**Results for crystals of space group P4/mmm: volume per atom and density of states near the Fermi level**

I computed the volume per atom and density of states near the Fermi level for 11 crystals of space group P4/mmm with r2SCAN, using GPAW 26.7.0, and collect the results in the following table.

| crystal | volume per atom (Å³) | DOS within 0.2 eV of the Fermi level (states/eV per atom) |
|---|---|---|
| GaH2F | 11.506 | 0.05 |
| TaCo6W | 11.540 | 0.84 |
| ZrTaPb2O6 | 13.844 | 0.45 |
| VAl | 14.181 | 0.63 |
| SbO2F | 14.400 | 0.07 |
| TaCu | 14.886 | 0.85 |
| Ti2AlCu | 15.066 | 0.93 |
| HfTaRu4Si4 | 15.121 | 0.49 |
| LaTiSeO2 | 16.366 | 0.37 |
| Ta3Ge5 | 16.774 | 0.72 |
| PtPbTeSe | 24.697 | 0.41 |

No clear tendency links the density of states near the Fermi level to the volume per atom among these crystals.